11 crystals that contain hafnium with their formation energies, calculated with PBE in CP2K 2026.2. Mean atomic mass comes from the formula alone. Whether each of these crystals can be made is not shown by such calculations, and some are known only on paper.

<table>
<tr><th>crystal</th><th>structure</th><th>mean atomic mass (u)</th><th>formation energy (eV/atom)</th></tr>
<tr><td>Hf2SiGeO8</td><td>Cmm2</td><td>48.8</td><td>-2.70</td></tr>
<tr><td>Hf2SiGeO8</td><td>Pmmm</td><td>48.8</td><td>-2.64</td></tr>
<tr><td>HfGe2SnO6</td><td>P4/mmm</td><td>53.8</td><td>-1.55</td></tr>
<tr><td>RbLaHf2S6</td><td>P4/mmm</td><td>77.4</td><td>-1.67</td></tr>
<tr><td>Zr2Hf4C3N3</td><td>Pm</td><td>81.2</td><td>-1.50</td></tr>
<tr><td>ZrHfSi2</td><td>P2_1/m</td><td>81.5</td><td>-0.92</td></tr>
<tr><td>Hf2Si3Ge</td><td>C2</td><td>85.6</td><td>-0.51</td></tr>
<tr><td>Zr3HfSe8</td><td>R-3m</td><td>90.3</td><td>-1.07</td></tr>
<tr><td>HfTa2C3</td><td>C2/m</td><td>96.1</td><td>-0.87</td></tr>
<tr><td>Hf3Ru3BiP2</td><td>P-6</td><td>123.3</td><td>-0.70</td></tr>
<tr><td>HfGe</td><td>NiAs type</td><td>125.6</td><td>-0.50</td></tr>
</table>

Where mean atomic mass is higher, formation energy is mostly higher as well. HfTa2C3 and Hf2Si3Ge go against this. HfTa2C3 has the higher mean atomic mass (96.1 u against 85.6 u) but a lower formation energy (-0.87 eV/atom against -0.51 eV/atom). Formation energy is highest for HfGe (-0.50 eV/atom) and lowest for Hf2SiGeO8 (Cmm2) (-2.70 eV/atom).